### Calculated density and mean nearest-neighbour distance for crystals that contain gallium

None of the numbers in this table were measured. They are the density and mean nearest-neighbour distance of 12 crystals that contain gallium, computed with PBE in the unnamed code. Only the mean atomic mass does not come from the calculations, since it is determined by the formula.

| crystal | density (g/cm³) | mean atomic mass (u) | mean nearest-neighbour distance (Å) |
|---|---|---|---|
| ScGaN2 (P3m1) | 4.5 | 35.67 | 2.005 |
| Al2GaP3 (Cmc2_1) | 2.9 | 36.10 | 2.381 |
| AlGa2InPN3 (Pm) | 5.0 | 44.28 | 2.032 |
| ScGaInN3 (Imm2) | 6.5 | 45.25 | 2.182 |
| YGaIn2N4 (I4/mmm) | 7.2 | 55.54 | 2.181 |
| Ga2SbP (Ima2) | 4.8 | 73.05 | 2.473 |
| NaGaTeSe (P4/mmm) | 5.0 | 74.82 | 2.870 |
| AlGa3In2As6 (P3m1) | 4.9 | 76.28 | 2.520 |
| Al3Ga3Co2Pt2 (Pm) | 8.7 | 79.81 | 2.474 |
| GaAlSb2 (P3m1) | 4.7 | 85.06 | 2.689 |
| Ga7Sb6P (R3m) | 5.2 | 89.26 | 2.620 |
| GaPd3Pb2 (R-3m) | 11.4 | 133.90 | 2.767 |

The mean nearest-neighbour distance and the mean atomic mass are broadly linked, in that crystals with a larger mean nearest-neighbour distance mostly show a higher mean atomic mass. Compare NaGaTeSe and Ga7Sb6P: the mean nearest-neighbour distance is larger for NaGaTeSe (2.870 Å, against 2.620 Å), while the mean atomic mass is lower (74.82 u, against 89.26 u). Likewise, when Al2GaP3 is compared with YGaIn2N4, the mean nearest-neighbour distance is larger for Al2GaP3 (2.381 Å, against 2.181 Å for YGaIn2N4), but the mean atomic mass of Al2GaP3 is lower than that of YGaIn2N4, with 36.10 u against 55.54 u. Of all the crystals in the table, NaGaTeSe has the largest mean nearest-neighbour distance, at 2.870 Å, and ScGaN2 has the smallest, at 2.005 Å.